Collected here are the work function and density of states near the Fermi level of 8 films that contain indium, as obtained from AM05 calculations in SIESTA. Prior to the calculations reported here, each structure was relaxed with PBEsol.

| crystal | crystal structure | film | work function (eV) | DOS within 0.2 eV of the Fermi level (states/eV per atom) |
|---|---|---|---|---|
| MnInNi2(110) | Heusler | 6.3 Å | 4.32 | 0.67 |
| InNi2Sb(100) | Pmn2_1 | 5.7 Å | 4.31 | 0.62 |
| InAu3BiSb(010) | P2_1/m | 4.1 Å | 4.16 | 0.41 |
| GaInSb2(010) | Cm | 14.1 Å | 4.11 | 0.41 |
| ZnInNiBi(11-20) | P3m1 | 6.4 Å | 4.08 | 0.65 |
| InAgBi(010) | Imm2 | 10.6 Å | 3.95 | 0.56 |
| In4Au(100) | C2/m | 9.1 Å | 3.89 | 0.31 |
| AlIn2Fe4(001) | – | 10 Å, In at the surface | 3.69 | 0.75 |

The work function spans from 3.69 eV for AlIn2Fe4(001) up to 4.32 eV for MnInNi2(110). Judging from these values, work function and density of states near the Fermi level are not related in any evident manner.